**Point defects in crystals that contain hafnium: outward shift of the neighbours and maximum shift of a host atom**

Each row holds one of 9 point defects in crystals that contain hafnium, together with its outward shift of the neighbours and maximum shift of a host atom. The values come from SevenNet-0 calculations run in SevenNet.

```
crystal	crystal structure	defect	mean outward shift of neighbours (Å)	max. shift of a host atom (Å)
HfWN	P31m	Hf-on-W antisite, cell of 27 atoms	0.04	0.14
HfTi3O8	Cmmm	O vacancy (site 3 of 3), cell of 23 atoms	0.31	0.38
Hf3TiC3N	R3m	Hf vacancy (site 1 of 3), cell of 31 atoms	0.08	0.08
Hf2TaNbC4	P2/m	C vacancy (next to 3 Hf, 1 Nb and 2 Ta), cell of 31 atoms	0.08	0.09
ZrHf3O8	Amm2	O vacancy (site 3 of 6), cell of 23 atoms	0.00	0.10
HfTiCuSb3	Pmm2	Hf-on-Ti antisite, cell of 24 atoms	0.08	0.12
HfSi3O8	P2	O vacancy (site 2 of 4), cell of 23 atoms	-0.14	0.47
ZrHfCrN3	P3m1	Cr-on-Zr antisite, cell of 36 atoms	-0.07	0.15
HfO2	Pbca	Hf vacancy, cell of 23 atoms	0.28	0.82
```

In this table, maximum shift of a host atom and outward shift of the neighbours show no clear relation. A mean outward shift of the neighbours of 0.16 Å is found for the 3 crystals that contain titanium, and one of 0.03 Å for all others.